**Density of states near the Fermi level and maximum atomic spin moment computed for films that contain cobalt**

The table lists density of states near the Fermi level and maximum atomic spin moment for 9 films that contain cobalt, calculated with PBE+rVV10L in VASP. All geometries come from a prior relaxation with PBE.

```
crystal            crystal structure                     film  DOS within 0.2 eV of the Fermi level (states/eV per atom)  max. spin moment of an atom (μB)
CoCu(11-20)                     R-3m                    5.0 Å                                                       1.07                             1.868
Al6Co2Cu4Pt3(001)                  –  13 Å, Co at the surface                                                       0.65                             0.942
CoNi3PdPt(100)                     –  13 Å, Pd at the surface                                                       1.40                             1.951
Fe2Co3Pt(100)                      –   8 Å, Pt at the surface                                                       1.07                             2.785
FeCo(100)                          –   8 Å, Fe at the surface                                                       1.08                             2.922
Co2Ir(110)                         –   8 Å, Ir at the surface                                                       1.42                             1.731
AlCoNi3Pt(100)                     –  13 Å, Al at the surface                                                       1.14                             1.817
CoNi3PtRu(100)                     –  13 Å, Ru at the surface                                                       1.41                             1.966
CoNi3Pt2(100)                      –  13 Å, Pt at the surface                                                       1.39                             1.971
```

No clear relation between maximum atomic spin moment and density of states near the Fermi level appears in this table.